### Data on films with (100) faces: band gap, electron affinity and ionisation energy

Each of the 13 films with (100) faces below appears with its band gap, electron affinity and ionisation energy, computed with rSCAN in VASP. Structural relaxation preceded the calculations and was done with PBEsol.

| crystal | crystal structure | film | band gap (eV) | electron affinity (eV) | ionisation energy (eV) |
|---|---|---|---|---|---|
| CaHgF4(100) | Cmmm | 10.9 Å | 2.3 | 6.0 | 8.27 |
| GeO2(100) | P4_12_12 | 9.9 Å | 3.6 | 5.2 | 8.81 |
| TiO2(100) | P4_2/mnm | 4.6 Å | 3.6 | 4.8 | 8.45 |
| Al2AsP(100) | Pmn2_1 | 9.9 Å | 1.2 | 4.7 | 5.85 |
| TaNO(100) | C2/m | 12.4 Å | 2.6 | 4.6 | 7.22 |
| ZnCd2Hg2S5(100) | Imm2 | 6.1 Å | 1.5 | 4.4 | 5.92 |
| Hg3Te2Se(100) | I-4m2 | 6.8 Å | 0.8 | 4.4 | 5.18 |
| Al3SbAs2(100) | Imm2 | 8.3 Å | 1.3 | 4.2 | 5.50 |
| Ag2Se(100) | P2_12_12_1 | 9.0 Å | 1.4 | 4.2 | 5.65 |
| YNbO4(100) | P2_1 | 10.2 Å | 3.1 | 4.1 | 7.15 |
| HfTiO4(100) | C2/m | 15.1 Å | 2.6 | 3.7 | 6.28 |
| ZrSe2(100) | Pca2_1 | 13.3 Å | 1.0 | 3.2 | 4.28 |
| RbC2N3(100) | Pbcm | 8.6 Å | 5.0 | 1.6 | 6.55 |

Among these crystals, the largest band gap belongs to RbC2N3(100), at 5.0 eV, and the smallest to Hg3Te2Se(100), at 0.8 eV. Crystals with a higher ionisation energy mostly have a larger band gap as well. This does not hold for CaHgF4(100) and RbC2N3(100). The ionisation energy of CaHgF4(100) is higher (8.27 eV against 6.55 eV), while its band gap is smaller (2.3 eV against 5.0 eV).